### Crystals of space group C2/c, minimum direct gaps

The following 6 crystals of space group C2/c are listed with their minimum direct gaps, as calculated in Quantum ESPRESSO 7.5 with AM05. The crystal structures were relaxed beforehand with PBEsol. Mean atomic mass is fixed by the formula and is not a calculated quantity.

| crystal | mean atomic mass (u) | minimum direct gap (eV) |
|---|---|---|
| InCuW2O8 | 56 | 0.71 |
| LaNbO4 | 49 | 3.82 |
| BiO2 | 80 | 1.25 |
| AsO2 | 36 | 2.11 |
| LaNbS4 | 60 | 0.37 |
| SbO2 | 51 | 2.31 |

- The table shows a tendency toward a lower mean atomic mass in crystals with a larger minimum direct gap.
- LaNbO4 and AsO2 depart from this. The minimum direct gap of LaNbO4 is larger (3.82 eV against 2.11 eV), but its mean atomic mass is higher (49 u against 36 u).
- Of the crystals listed, LaNbO4 has the largest minimum direct gap and LaNbS4 the smallest.
- The series AsO2 2.11 eV, SbO2 2.31 eV, BiO2 1.25 eV replaces one element by the next below it in its group. The minimum direct gap rises at some steps and falls at others.